For 11 crystals that contain tantalum, the table gives the effective hole masses as calculated with GLLB-SC in GPAW. The crystal structures used here are relaxed beforehand with PBE. The column for mean atomic mass comes from the formula alone.

```
crystal         structure  hole mass (mₑ)  mean atomic mass (u)
TaFeSb       half-Heusler            0.97                 119.5
KLiTa2O6               R3            1.88                  50.4
Ta3NbO10             Pmm2            2.09                  56.8
Li2TaNbO6             R-3            2.12                  38.4
LiTaO3                R-3            2.13                  47.2
Li2TaNbO6              R3            2.48                  38.4
KTaO3                 R-3            2.64                  53.6
Li2TaAsO6              R3            2.94                  36.6
Li3TaTe4O12            P1            2.99                  45.2
NaLiTaNbO6             R3            4.33                  40.0
TaNbV2O10              Pm            4.77                  38.3
```

The table shows a tendency for mean atomic mass to fall where effective hole mass rises. The tendency does not hold for KTaO3 and Li2TaNbO6 (R-3). With 2.64 mₑ against 2.12 mₑ, KTaO3 has the larger effective hole mass, yet its mean atomic mass (53.6 u) is higher than that of Li2TaNbO6 (R-3) (38.4 u). The tendency also fails for Li3TaTe4O12 and Li2TaNbO6 (R3). Li3TaTe4O12 reaches a larger effective hole mass than Li2TaNbO6 (R3), 2.99 mₑ against 2.48 mₑ, and still ends up with a higher mean atomic mass: 45.2 u compared with 38.4 u. At the top of the range for effective hole mass stands TaNbV2O10 with 4.77 mₑ. At the bottom stands TaFeSb with 0.97 mₑ.